## Gap between filled and empty levels, maximum atomic spin moment, change in volume per atom and distance to the site's neighbours: point defects in crystals that contain oxygen

Here are 7 point defects in crystals that contain oxygen. The gap between filled and empty levels, maximum atomic spin moment, change in volume per atom and distance to the site's neighbours in each row come from PBEsol calculations run in GPAW.

| crystal | crystal structure | defect | gap between filled and empty levels (eV) | max. spin moment of an atom (μB) | change in volume (%) | mean distance to neighbours (Å) |
|---|---|---|---|---|---|---|
| SiGe3O8 | C2 | 6.25% Cl | 0.53 | 0.22 | 11.728 | 2.5014 |
| LaYAl2O6 | R32 | Sn-doped, cell of 40 atoms | 0.24 | 0.23 | 4.164 | 2.1324 |
| TiSnO4 | F-43m | Sb-doped, cell of 24 atoms | 0.05 | 0.16 | 2.987 | 1.9076 |
| Y2Si2O7 | C2/m | 25% Al | 0.00 | 0.20 | 2.278 | 1.7627 |
| ZrHf2TiO8 | Pm | In-doped, cell of 24 atoms | 0.04 | 0.20 | 1.205 | 2.2105 |
| ScTa2AlO8 | Imm2 | W-doped, cell of 36 atoms | 0.20 | 0.67 | -0.426 | 1.9811 |
| SiO2 | P4_32_12 | 25% B | 0.00 | 0.15 | -12.402 | 1.4582 |

Crystals with a larger distance to the site's neighbours mostly have a larger gap between filled and empty levels too. W-doped ScTa2AlO8 and In-doped ZrHf2TiO8 are one counterexample. The distance to the site's neighbours of In-doped ZrHf2TiO8 (2.2105 Å) is larger than that of W-doped ScTa2AlO8 (1.9811 Å), but the gap between filled and empty levels of In-doped ZrHf2TiO8 (0.04 eV) is smaller than that of W-doped ScTa2AlO8 (0.20 eV).